Surface energy and work function for a set of films with (11-20) faces that contain gold

Shown below are 8 films with (11-20) faces that contain gold with their surface energy and work function. All values were calculated with r2SCAN using VASP.

\begin{tabular}{lrrrr}
\hline
crystal & crystal structure & film & surface energy (J/m²) & work function (eV) \\
\hline
ScAuSi(11-20) & P-6m2 & 6.3 Å & 1.6 & 4.44 \\
InAuSb2(11-20) & P3m1 & 4.3 Å & 0.4 & 4.96 \\
AgAu(11-20) & WC type & 7.1 Å & 1.1 & 4.67 \\
CuAuSn2(11-20) & P312 & 11.0 Å & 0.7 & 4.44 \\
AuPt(11-20) & WC type & 7.0 Å & 1.5 & 5.07 \\
InAg2Au(11-20) & P3m1 & 6.0 Å & 0.6 & 4.30 \\
CuAuSnBi(11-20) & P3m1 & 6.5 Å & 0.6 & 4.50 \\
MgAl2AgAu2(11-20) & P-3m1 & 9.0 Å & 1.0 & 4.59 \\
\hline
\end{tabular}

The largest work function in the table belongs to AuPt(11-20) (5.07 eV), the smallest to InAg2Au(11-20) (4.30 eV). The work function does not follow the surface energy in any clear way for these crystals.